### Crystals with the bcc structure, mean nearest-neighbour distance and density

Here are 8 crystals with the bcc structure. Their mean nearest-neighbour distance and density were calculated with SCAN in VASP 6.6.1.

| crystal | mean nearest-neighbour distance (Å) | density (g/cm³) |
|---|---|---|
| Ru | 2.60 | 12.4 |
| Co | 2.42 | 9.0 |
| Fe | 2.46 | 8.1 |
| La | 3.66 | 6.1 |
| Ti | 2.80 | 4.7 |
| Cs | 5.35 | 1.9 |
| Ca | 3.83 | 1.5 |
| Na | 3.65 | 1.0 |

The largest mean nearest-neighbour distance belongs to Cs (5.35 Å) and the smallest to Co (2.42 Å). Where the mean nearest-neighbour distance is larger, the density is mostly lower. Cs breaks the pattern relative to Na, with a larger mean nearest-neighbour distance (5.35 Å vs 3.65 Å) but a higher density (1.9 g/cm³ vs 1.0 g/cm³). La and Na have nearly the same mean nearest-neighbour distance (3.66 Å, 3.65 Å) but clearly different density: 6.1 g/cm³ vs 1.0 g/cm³.